Calculated surface energy and band gap of films with (001) faces that contain oxygen

In the table that follows, 10 films with (001) faces that contain oxygen are listed together with their surface energy and band gap, as calculated with PBEsol in VASP.

| crystal | crystal structure | film | surface energy (J/m²) | band gap (eV) |
|---|---|---|---|---|
| ZnSi2SnO6(001) | C2/c | 10.2 Å | 0.6 | 2.80 |
| MgO(001) | rock salt | 4.2 Å | 1.0 | 3.42 |
| VO2(001) | Pnma | 16.8 Å | 1.1 | 0.00 |
| ZrO2(001) | I4_1/amd | 5.3 Å | 1.2 | 3.55 |
| TiWO4(001) | P2_1/c | 7.4 Å | 1.4 | 0.00 |
| TaInO4(001) | P2/c | 10.3 Å | 1.4 | 2.70 |
| ScGaO3(001) | Pnma | 5.0 Å | 1.5 | 2.97 |
| BeO(001) | P4_2/mnm | 5.4 Å | 1.9 | 5.36 |
| HfVO4(001) | P2_1 | 5.0 Å | 2.4 | 0.00 |
| Ta2ZnO6(001) | P4_2/mnm | 4.6 Å | 2.8 | 0.59 |

When the entries are compared, no systematic connection is found between the surface energy and the band gap.